The shear modulus and Debye temperature of selected crystals that contain arsenic, as calculated

What follows is a table of shear modulus and Debye temperature for 12 crystals that contain arsenic, computed with GPAW 26.7.0 at the PBE level. No calculation is needed for the mean atomic mass, which is obtained from the composition given by the formula.

```json
[
  {"crystal": "InAs (Pa-3)", "mean atomic mass (u)": 95, "shear modulus (GPa)": 26, "elastic Debye temperature (K)": 231},
  {"crystal": "ScAlAs2 (P3m1)", "mean atomic mass (u)": 55, "shear modulus (GPa)": 15, "elastic Debye temperature (K)": 233},
  {"crystal": "Sn3As4 (P-43m)", "mean atomic mass (u)": 94, "shear modulus (GPa)": 21, "elastic Debye temperature (K)": 212},
  {"crystal": "Al2AsP (P2_1/m)", "mean atomic mass (u)": 40, "shear modulus (GPa)": 39, "elastic Debye temperature (K)": 427},
  {"crystal": "K3As (P6_3/mmc)", "mean atomic mass (u)": 48, "shear modulus (GPa)": 6, "elastic Debye temperature (K)": 170},
  {"crystal": "Ga3AlAs4 (P-43m)", "mean atomic mass (u)": 67, "shear modulus (GPa)": 40, "elastic Debye temperature (K)": 336},
  {"crystal": "In3AsP2 (Imm2)", "mean atomic mass (u)": 80, "shear modulus (GPa)": 30, "elastic Debye temperature (K)": 271},
  {"crystal": "AlGaIn2As4 (P-4m2)", "mean atomic mass (u)": 78, "shear modulus (GPa)": 31, "elastic Debye temperature (K)": 279},
  {"crystal": "Li2ZnCdAs2 (P-4m2)", "mean atomic mass (u)": 57, "shear modulus (GPa)": 34, "elastic Debye temperature (K)": 324},
  {"crystal": "PbSbAsO6 (P312)", "mean atomic mass (u)": 56, "shear modulus (GPa)": 47, "elastic Debye temperature (K)": 370},
  {"crystal": "Al3AsP2 (Imm2)", "mean atomic mass (u)": 36, "shear modulus (GPa)": 44, "elastic Debye temperature (K)": 474},
  {"crystal": "Al4SbAsP2 (Cm)", "mean atomic mass (u)": 46, "shear modulus (GPa)": 39, "elastic Debye temperature (K)": 403}
]
```

As a rule, though not without exceptions, the crystals whose shear modulus is higher are also those whose Debye temperature is higher. Set against Al2AsP, PbSbAsO6 breaks the pattern: with 47 GPa its shear modulus is higher than the 39 GPa of Al2AsP, but with 370 K its Debye temperature is lower than the 427 K of Al2AsP.